**Computed Fermi velocity and density of states near the Fermi level of crystals of space group R-3m that contain nickel**

Calculations with FLEUR at the PBEsol level supply the Fermi velocity and density of states near the Fermi level of the 8 crystals of space group R-3m that contain nickel assembled in the table. Unlike the other entries, the mean atomic mass is taken from the formula rather than from the calculations.

| crystal | mean Fermi velocity (×10⁵ m/s) | mean atomic mass (u) | DOS within 0.2 eV of the Fermi level (states/eV per atom) |
|---|---|---|---|
| FeNi3 | 2.706 | 58 | 1.2 |
| AlNi | 6.359 | 43 | 0.4 |
| CoNi3 | 2.958 | 59 | 1.2 |
| CoNiPt2 | 3.618 | 127 | 1.1 |
| CoNi2Pt | 3.106 | 93 | 1.2 |
| NiCuTe2 | 6.461 | 94 | 0.6 |
| MnNi2Pt | 2.407 | 92 | 1.5 |
| Ni2SeO | 2.983 | 53 | 0.8 |

Taken together, the entries show the Fermi velocity falling as the density of states near the Fermi level grows in most cases, so that a higher density of states near the Fermi level mostly goes with a lower Fermi velocity. One departure from the trend concerns CoNiPt2 and Ni2SeO. Although the density of states near the Fermi level of CoNiPt2 is higher, at 1.1 states/eV per atom compared with 0.8 states/eV per atom, its Fermi velocity is higher, 3.618 ×10⁵ m/s against 2.983 ×10⁵ m/s. MnNi2Pt has the lowest Fermi velocity in the table, 2.407 ×10⁵ m/s, whereas that of NiCuTe2, 6.461 ×10⁵ m/s, is the highest.